The table lists the effective electron mass and band gap of 12 crystals of four elements, calculated with PBEsol in CP2K 2026.2. Before these calculations, all structures had been relaxed with r2SCAN. Unlike the other columns, the mean atomic mass is fixed by the formula alone.

| crystal | structure | electron mass (mₑ) | mean atomic mass (u) | band gap (eV) |
|---|---|---|---|---|
| LuScAl2O6 | P2_1/c | 0.425 | 37.0 | 2.936 |
| LaYAl2O6 | P4/mmm | 0.432 | 37.8 | 2.972 |
| Sr2LiReO6 | Fm-3m | 0.891 | 46.4 | 1.797 |
| SrTi2PbO6 | P4/mmm | 0.587 | 48.7 | 1.838 |
| GaCuW2O8 | C2/c | 1.761 | 52.4 | 0.766 |
| LaZrNO2 | Pmma | 0.410 | 55.2 | 1.154 |
| Sr2TaInO6 | I4/m | 0.553 | 56.7 | 4.109 |
| Sr2ZrPbO6 | I4/m | 0.377 | 57.0 | 2.466 |
| Ba3Hf2TiO9 | P4/mmm | 0.665 | 64.1 | 1.777 |
| ZrPtSn2S8 | C2/m | 0.404 | 65.0 | 0.561 |
| BaSrHf2O6 | Imm2 | 0.540 | 67.8 | 3.798 |
| Cs2SnBr3Cl3 | R3m | 0.453 | 81.2 | 1.825 |

GaCuW2O8 has the largest effective electron mass in the table, 1.761 mₑ, and Sr2ZrPbO6 the smallest, 0.377 mₑ. For these crystals, the mean atomic mass is not a useful indicator of the effective electron mass. Band gaps from PBEsol are usually underestimated relative to measurement.